The following table gathers 8 films that contain potassium, together with their band gap and mean nearest-neighbour distance as calculated at the r2SCAN level in GPAW 26.7.0.

```
crystal       crystal structure                    film  band gap (eV)  mean nearest-neighbour distance (Å)
KCl(110)                      –   8 Å, K at the surface          5.003                               3.2260
KHg2(110)                  Imma                   6.5 Å          0.000                               3.1999
K2S(111)           antifluorite                   4.3 Å          2.359                               3.1996
CsK2I3(001)                   –  12 Å, K at the surface          4.192                               3.6706
KCrS2(11-20)               R-3m                   5.4 Å          0.307                               2.5031
KClO3(11-20)                R3m                  11.4 Å          5.716                               1.7587
K2Te(111)          antifluorite                  19.0 Å          2.562                               3.5233
Rb2KCl3(110)                  –  8 Å, Rb at the surface          4.968                               3.3047
```

Knowing the band gap of a crystal here tells you little about its mean nearest-neighbour distance, since the two show no clear connection. Of all the crystals here, CsK2I3(001) has the largest mean nearest-neighbour distance (3.6706 Å), while KClO3(11-20) has the smallest (1.7587 Å).